Computed transverse speed of sound and bulk modulus across crystals with the antifluorite structure

We report here the transverse speed of sound and bulk modulus of 14 crystals with the antifluorite structure. Each value comes from an LDA calculation run in VASP.

```json
[
  {"crystal": "Cs2Te", "transverse speed of sound (km/s)": 0.99, "bulk modulus (GPa)": 13.45},
  {"crystal": "Rb2Te", "transverse speed of sound (km/s)": 1.29, "bulk modulus (GPa)": 15.09},
  {"crystal": "K2Te", "transverse speed of sound (km/s)": 1.65, "bulk modulus (GPa)": 16.80},
  {"crystal": "Na2Te", "transverse speed of sound (km/s)": 1.95, "bulk modulus (GPa)": 23.05},
  {"crystal": "Na2Se", "transverse speed of sound (km/s)": 2.43, "bulk modulus (GPa)": 28.66},
  {"crystal": "Li2Te", "transverse speed of sound (km/s)": 2.34, "bulk modulus (GPa)": 29.57},
  {"crystal": "Mg2Sn", "transverse speed of sound (km/s)": 2.83, "bulk modulus (GPa)": 47.17},
  {"crystal": "In2Cd", "transverse speed of sound (km/s)": 0.94, "bulk modulus (GPa)": 49.37},
  {"crystal": "Mg2Ge", "transverse speed of sound (km/s)": 3.79, "bulk modulus (GPa)": 56.47},
  {"crystal": "Zn2Si", "transverse speed of sound (km/s)": 2.05, "bulk modulus (GPa)": 89.37},
  {"crystal": "Li2O", "transverse speed of sound (km/s)": 6.03, "bulk modulus (GPa)": 93.83},
  {"crystal": "Mg2C", "transverse speed of sound (km/s)": 5.86, "bulk modulus (GPa)": 103.29},
  {"crystal": "Zn2C", "transverse speed of sound (km/s)": 3.54, "bulk modulus (GPa)": 163.34},
  {"crystal": "Be2C", "transverse speed of sound (km/s)": 9.85, "bulk modulus (GPa)": 215.60}
]
```

Of all entries, Cs2Te shows the lowest bulk modulus, 13.45 GPa, and Be2C the highest, 215.60 GPa. There is a general tendency for the transverse speed of sound to be higher in crystals whose bulk modulus is higher. An exception is found in In2Cd and Na2Te. The bulk modulus is 49.37 GPa for In2Cd and 23.05 GPa for Na2Te, so In2Cd has the higher bulk modulus, while its transverse speed of sound, 0.94 km/s, is lower than that of Na2Te, 1.95 km/s.